The table below lists the linear thermal expansion coefficient at 300 K and minimum optical phonon frequency of 6 crystals that contain iron. All values were calculated with PBEsol in VASP 6.6.1.

| crystal | linear thermal expansion at 300 K (×10⁻⁶/K) | min. optical phonon at Γ (cm⁻¹) |
|---|---|---|
| Zr2Fe (I4/mcm) | 6.6 | 70.2 |
| FeTe2 (Pa-3) | 9.3 | 101.6 |
| BaFe2P2 (I4/mmm) | 8.8 | 105.3 |
| SrFe2As2 (I4/mmm) | 12.5 | 120.9 |
| FeS2 (Pa-3) | 7.2 | 222.2 |
| VAlFe2 (Heusler) | 7.4 | 236.8 |

Knowing the linear thermal expansion coefficient at 300 K of a crystal in this set says little about its minimum optical phonon frequency. Looking at the minimum optical phonon frequency column, VAlFe2 comes out on top with 236.8 cm⁻¹ and Zr2Fe at the bottom with 70.2 cm⁻¹.